For 18 films with (100) faces, the table reports the density of states near the Fermi level and net spin moment per atom. All entries come from PBE calculations that we run in SIESTA. Before computing these values, we optimize the structures with PBEsol.

| crystal | crystal structure | film | DOS within 0.2 eV of the Fermi level (states/eV per atom) | net moment per atom (μB) |
|---|---|---|---|---|
| TiVO4(100) | I-4m2 | 7.5 Å | 0.35 | 0.134 |
| FeCo2WP2(100) | Pmn2_1 | 7.2 Å | 1.00 | 0.314 |
| VO2(100) | P4_2/mnm | 4.5 Å | 0.38 | 0.332 |
| CoRu3(100) | Imm2 | 4.0 Å | 1.38 | 0.459 |
| Ni5Pd(100) | – | 8 Å, Ni at the surface | 1.67 | 0.640 |
| Ni6Pt(100) | C2/m | 5.0 Å | 1.72 | 0.674 |
| LiMnAs(100) | P4/nmm | 9.6 Å | 0.51 | 0.790 |
| CoAgIr(100) | Imm2 | 6.7 Å | 1.23 | 0.897 |
| MnCu2Sn(100) | Ama2 | 4.3 Å | 0.55 | 0.962 |
| CoNiPt(100) | P4/nmm | 5.3 Å | 1.40 | 0.990 |
| Co2PtIr(100) | I-4m2 | 5.5 Å | 1.73 | 1.106 |
| CaMn2Ge2(100) | I4/mmm | 3.9 Å | 0.68 | 1.292 |
| MnAs(100) | Pnma | 8.1 Å | 0.56 | 1.372 |
| Co6Ir(100) | C2/m | 12.4 Å | 1.15 | 1.490 |
| Mn2Cu3(100) | C2/m | 7.3 Å | 0.78 | 1.508 |
| Co3Pd(100) | Imm2 | 3.9 Å | 1.17 | 1.514 |
| FeCo4(100) | C2/m | 3.6 Å | 1.11 | 1.945 |
| FeCo(100) | Cmmm | 4.2 Å | 1.31 | 2.306 |

The table spans net spin moment per atom values between 0.134 μB, for TiVO4(100), and 2.306 μB, for FeCo(100). No systematic connection between density of states near the Fermi level and net spin moment per atom appears in these data. For the 3 entries that contain iron, the average net spin moment per atom comes to 1.522 μB, while the remaining entries average 0.944 μB.